What follows are the calculated density of states near the Fermi level, mean nearest-neighbour distance and density of 12 crystals of four elements. The method was r2SCAN, and the program was VASP. No calculation was needed for the mean atomic mass. The chemical formula fixes it.

| crystal | DOS within 0.2 eV of the Fermi level (states/eV per atom) | mean nearest-neighbour distance (Å) | density (g/cm³) | mean atomic mass (u) |
|---|---|---|---|---|
| CaTiPd4P4 (C2/m) | 0.39 | 2.346 | 6.646 | 63.8 |
| AlWCO (P3m1) | 0.42 | 1.909 | 8.499 | 59.7 |
| LuYAl4C4 (P4/m) | 0.27 | 2.076 | 4.643 | 42.0 |
| BSbAsP (R3m) | 0.22 | 2.138 | 5.227 | 59.6 |
| GaAuBrN (R3m) | 0.32 | 2.354 | 8.370 | 90.2 |
| Na4OsSN2 (P4/mmm) | 0.15 | 2.309 | 4.386 | 42.8 |
| Ni3CuAg2Sn2 (Pmm2) | 0.49 | 2.607 | 9.734 | 86.6 |
| TaNbCo5Ru (Pmm2) | 0.80 | 2.554 | 11.395 | 83.7 |
| TiSnPbC (P3m1) | 0.53 | 2.413 | 7.557 | 96.4 |
| ScTaZnAs (Pmmn) | 0.42 | 2.607 | 8.147 | 91.6 |
| HfTi3Si2Ge2 (Pm) | 0.28 | 2.547 | 6.823 | 65.4 |
| PtPb3TeSe3 (P4/mmm) | 0.33 | 2.951 | 8.992 | 147.6 |

PtPb3TeSe3 has the largest mean nearest-neighbour distance in the table. The smallest belongs to AlWCO. There is a clear tendency here. The mean nearest-neighbour distance is usually larger when the mean atomic mass is higher. TiSnPbC and Ni3CuAg2Sn2 break the pattern. The mean atomic mass of TiSnPbC, 96.4 u, is higher than the 86.6 u of Ni3CuAg2Sn2. Even so, its mean nearest-neighbour distance is smaller: 2.413 Å against 2.607 Å.